The following table collects the calculated ionisation energy, electron affinity and minimum direct gap of 10 films that contain tin. The calculations were carried out in VASP at the rSCAN level. Before these calculations, the structures were relaxed with r2SCAN.

| crystal | crystal structure | film | ionisation energy (eV) | electron affinity (eV) | minimum direct gap (eV) |
|---|---|---|---|---|---|
| Si2SnN4(010) | P2_1/m | 7.6 Å | 5.831 | 5.5 | 0.291 |
| Si3Sn(010) | Fmm2 | 14.5 Å, H-capped | 4.545 | 3.9 | 0.839 |
| SnPb4Te5(11-20) | R-3m | 9.1 Å | 4.856 | 3.9 | 1.075 |
| SnO2(001) | Pbcn | 10.5 Å | 7.606 | 6.5 | 1.090 |
| ZrSnS4(110) | Imma | 7.7 Å | 6.487 | 5.3 | 1.158 |
| MgSnAs2(110) | I-42d | 10.8 Å | 5.455 | 4.4 | 1.197 |
| SnPb4TeS4(11-20) | R3m | 4.2 Å | 4.733 | 3.2 | 1.571 |
| HfSnO4(100) | Cmmm | 10.1 Å | 7.601 | 6.0 | 1.695 |
| SrSnS2(010) | P2_1/c | 17.5 Å | 4.090 | 2.3 | 1.936 |
| Rb2SnBr6(111) | Fm-3m | 6.1 Å | 6.736 | 4.6 | 2.125 |

The largest electron affinity in the table belongs to SnO2(001), with 6.5 eV, and the smallest to SrSnS2(010), with 2.3 eV. Crystals with a larger electron affinity tend to have a higher ionisation energy as well. A counterexample is provided by Si2SnN4(010) and Rb2SnBr6(111). The electron affinity is 5.5 eV for Si2SnN4(010) and 4.6 eV for Rb2SnBr6(111), so that of Si2SnN4(010) is larger. The ionisation energy is 5.831 eV for Si2SnN4(010) and 6.736 eV for Rb2SnBr6(111), so that of Si2SnN4(010) is lower. The 3 crystals that contain sulfur have a mean electron affinity of 3.6 eV. For the remaining crystals the mean is 5.0 eV.